The table below lists the lattice parameter b and minimum direct gap of 8 crystals of space group P2_1/m that contain oxygen, all calculated with PBE in GPAW 26.7.0.

| crystal | b (Å) | minimum direct gap (eV) |
|---|---|---|
| BaCNClO | 4.54 | 5.4 |
| WMoO6 | 5.31 | 0.2 |
| HfSiO4 | 3.63 | 4.7 |
| ZrHfO4 | 3.61 | 4.3 |
| ZrTiO4 | 3.44 | 2.8 |
| ZrGeO4 | 3.72 | 3.9 |
| RbHO | 4.24 | 3.0 |
| LaLuO3 | 3.77 | 4.1 |

- A first guess might be that minimum direct gap and lattice parameter b go together, but in this table they show no clear relation.
- A quick scan shows that the lattice parameter b ranges from 3.44 Å for ZrTiO4 up to 5.31 Å for WMoO6.
- If we average separately, the 3 crystals that contain zirconium reach a mean lattice parameter b of 3.59 Å, and the rest reach 4.30 Å.